### Crystals of space group I4/mmm that contain nitrogen, calculated volume per atom, formation energy and lattice parameter c

Calculated with rev-vdW-DF2 in VASP 6.6.1: volume per atom, formation energy and lattice parameter c for 9 crystals of space group I4/mmm that contain nitrogen.

| crystal | volume per atom (Å³) | formation energy (eV/atom) | c (Å) |
|---|---|---|---|
| FePb2N2 | 18.847 | 0.60 | 16.7793 |
| CrPb2N2 | 19.441 | 0.53 | 15.2365 |
| Nb3CN2 | 10.866 | −1.02 | 13.3021 |
| MoN | 11.559 | −0.32 | 11.3747 |
| Zr3CN2 | 12.320 | −1.67 | 13.8996 |
| Ti3CN2 | 9.653 | −1.64 | 12.8216 |
| NiPb2N2 | 17.427 | 0.54 | 11.7907 |
| Na2La2NCl5 | 27.430 | −1.82 | 18.0384 |
| MnPb2N2 | 19.096 | 0.51 | 15.2615 |

A larger lattice parameter c generally goes with a larger volume per atom here, though not in every case. Compare FePb2N2 and CrPb2N2. FePb2N2 has a larger lattice parameter c (16.7793 Å vs 15.2365 Å), but its volume per atom is smaller: 18.847 Å³ vs 19.441 Å³. The largest lattice parameter c belongs to Na2La2NCl5 (18.0384 Å), the smallest lattice parameter c to MoN (11.3747 Å).